### Crystals of space group C2/m: volume per atom and density

The table below gives the calculated volume per atom and density of 8 crystals of space group C2/m, obtained with PET-MAD-S 1.6 in UPET. The mean atomic mass column is derived from the formula and is not a result of the runs.

\begin{tabular}{lrrr}
\hline
crystal & volume per atom (Å³) & mean atomic mass (u) & density (g/cm³) \\
\hline
Ti5MoN6 & 9.58 & 35 & 6.1 \\
MgGeO3 & 10.82 & 29 & 4.4 \\
YSc2InN4 & 12.51 & 44 & 5.8 \\
CoGe & 12.93 & 66 & 8.4 \\
MoP2 & 14.74 & 53 & 5.9 \\
Ga4Ru3 & 16.27 & 83 & 8.5 \\
Pt3Te2Se4 & 24.01 & 128 & 8.9 \\
HgSn5Se6 & 26.65 & 106 & 6.6 \\
\hline
\end{tabular}

The volume per atom ranges from 9.58 Å³ for Ti5MoN6 to 26.65 Å³ for HgSn5Se6. The volume per atom generally follows the mean atomic mass: where one is higher, the other is usually larger. One exception is Ti5MoN6, whose mean atomic mass of 35 u is higher than the 29 u of MgGeO3, whilst its volume per atom, 9.58 Å³, is smaller than 10.82 Å³.